Sulfur-doped crystals compared by distance to the site's neighbours and change in volume per atom

We calculated the distance to the site's neighbours and change in volume per atom of 13 sulfur-doped crystals with MACE-MPA-0. The calculations used MACE 0.3.16. The table gives the results.

```
crystal,crystal structure,defect,mean distance to neighbours (Å),change in volume (%)
B2PN,Cm,"S-doped, cell of 24 atoms",1.916,5.012
IrO2,P4_2/mnm,"S-doped, cell of 24 atoms",2.129,3.652
TiTa2C3,P-3m1,"S-doped, cell of 24 atoms",2.393,3.534
Zr2HfTiN2,Amm2,"S-doped, cell of 24 atoms",2.420,3.450
Na2HCl,C2/m,"S-doped, +0.5% biaxial strain in the (10-10) plane, cell of 36 atoms",2.657,2.981
Ti4C3N,Pm-3m,"S-doped, cell of 32 atoms",2.323,2.785
MgAl2O4,Cmcm,"S-doped, cell of 70 atoms",2.212,2.353
Ga4Sb3As,R3m,"S-doped, cell of 32 atoms",2.581,0.076
BaSrCl2F2,Imma,"S-doped, cell of 24 atoms",3.223,0.052
LaFe4P12,Im-3,"S-doped, cell of 34 atoms",2.318,-0.001
Ga2In4As5P,P3m1,"S-doped, cell of 36 atoms",2.656,-0.551
GaIn3As4,Amm2,"S-doped, cell of 32 atoms",2.675,-0.625
Sr2BBrN2,R-3m,"S-doped, cell of 24 atoms",3.136,-2.440
```

Crystals with a larger distance to the site's neighbours tend to have a smaller change in volume per atom. Compare S-doped Na2HCl with S-doped LaFe4P12. The distance to the site's neighbours of S-doped Na2HCl is larger, at 2.657 Å against 2.318 Å. But its change in volume per atom is larger, at 2.981 % against −0.001 %.

The largest distance to the site's neighbours in the table belongs to S-doped BaSrCl2F2 (3.223 Å). The smallest distance to the site's neighbours belongs to S-doped B2PN (1.916 Å). S-doped Na2HCl and S-doped Ga2In4As5P have nearly the same distance to the site's neighbours, 2.657 Å and 2.656 Å. Their changes in volume per atom differ clearly: 2.981 % and −0.551 %.